## Films with (110) faces, calculated surface energy, work function, density of states near the Fermi level and mean nearest-neighbour distance

We calculated surface energy, work function, density of states near the Fermi level and mean nearest-neighbour distance for 15 films with (110) faces with PBE, using VASP 6.6.1. The table gives the results.

| crystal | crystal structure | film | surface energy (J/m²) | work function (eV) | DOS within 0.2 eV of the Fermi level (states/eV per atom) | mean nearest-neighbour distance (Å) |
|---|---|---|---|---|---|---|
| KTl2Bi(110) | Heusler | 8.6 Å | 0.2 | 3.00 | 0.4 | 3.468 |
| LuAu(110) | CsCl type | 15.0 Å | 1.0 | 3.59 | 0.6 | 3.003 |
| CuPt3(110) | Pmmm | 4.5 Å | 1.5 | 5.52 | 1.5 | 2.719 |
| Pt(110) | fcc | 8.4 Å | 1.9 | 5.40 | 2.1 | 2.712 |
| Mo(110) | bcc | 8.9 Å | 2.8 | 4.61 | 1.0 | 2.664 |
| Ti2RuRe(110) | Heusler | 6.6 Å | 2.7 | 4.69 | 1.2 | 2.634 |
| AlW2Si3(110) | P4mm | 6.9 Å | 2.2 | 4.32 | 0.7 | 2.579 |
| V(110) | bcc | 12.7 Å | 2.4 | 4.75 | 1.7 | 2.528 |
| VNiPd(110) | Imm2 | 10.8 Å | 1.9 | 4.80 | 1.0 | 2.502 |
| Fe2NiRu(110) | P4/mmm | 8.4 Å | 2.0 | 4.74 | 1.5 | 2.461 |
| Co(110) | fcc | 11.2 Å | 2.5 | 4.42 | 1.2 | 2.414 |
| CoNiSi(110) | half-Heusler | 3.8 Å | 1.6 | 4.48 | 1.4 | 2.304 |
| ZrNbCN(110) | P4/mmm | 9.1 Å | 1.2 | 2.97 | 0.4 | 2.188 |
| HfN(110) | rock salt | 8.0 Å | 2.7 | 3.76 | 0.6 | 2.177 |
| Hf2TiN3(110) | I4/mmm | 4.5 Å | 1.4 | 2.64 | 0.5 | 2.162 |

The 3 crystals that contain nitrogen have a mean density of states near the Fermi level of 0.5 states/eV per atom, the others one of 1.2 states/eV per atom. The density of states near the Fermi level and the work function largely follow each other: a higher density of states near the Fermi level usually comes with a larger work function. An exception: the density of states near the Fermi level of CoNiSi(110) is higher than that of VNiPd(110) (1.4 states/eV per atom against 1.0 states/eV per atom), whereas its work function is smaller (4.48 eV against 4.80 eV).